Table of minimum direct gaps for crystals that contain sulfur

For 9 crystals that contain sulfur, the minimum direct gaps were calculated with PW91, using FLEUR, and are given below. Structural relaxation had been done beforehand with r2SCAN. The mean atomic mass was taken from the formula and was not calculated.

| crystal | structure | mean atomic mass (u) | minimum direct gap (eV) |
|---|---|---|---|
| BeS | P4_2/mnm | 21 | 3.94 |
| BaS | rock salt | 85 | 2.36 |
| ZnS | wurtzite | 49 | 2.18 |
| ZnS | P6_3mc | 49 | 2.15 |
| ZnS | zinc blende | 49 | 2.12 |
| ZnS | NiAs type | 49 | 1.65 |
| BePb2SeS2 | P3m1 | 94 | 1.28 |
| BeCd2SeS2 | P3m1 | 63 | 0.92 |
| PtS | P4_2/mmc | 114 | 0.45 |

In most cases, a higher mean atomic mass went with a smaller minimum direct gap. One counterexample was BaS, whose mean atomic mass of 85 u was higher than that of ZnS (NiAs type), at 49 u. Its minimum direct gap, 2.36 eV, was nevertheless larger than the 1.65 eV found for ZnS (NiAs type).